Computed lattice parameter b and volume per atom for crystals of space group I2_12_12_1 that contain carbon

Listed below are 6 crystals of space group I2_12_12_1 that contain carbon together with their lattice parameter b and volume per atom. These values were obtained from calculations with PBEsol performed in GPAW 26.7.0.

| crystal | b (Å) | volume per atom (Å³) |
|---|---|---|
| SiC | 4.4962 | 10.88 |
| BeGeTeC | 4.9717 | 16.60 |
| Si2GeC | 5.0557 | 15.31 |
| ZnGeSeC | 5.1016 | 16.63 |
| BeSnTeC | 5.1754 | 18.98 |
| GeSn2C | 5.7091 | 20.95 |

On the whole, the volume per atom increased with the lattice parameter b, so that crystals with a larger lattice parameter b mostly had a larger volume per atom. This did not hold for Si2GeC and BeGeTeC. The lattice parameter b of Si2GeC, 5.0557 Å, exceeded that of BeGeTeC, 4.9717 Å, but the volume per atom of Si2GeC was smaller, at 15.31 Å³ against 16.60 Å³. The largest lattice parameter b in the table was found for GeSn2C (5.7091 Å), the smallest for SiC (4.4962 Å).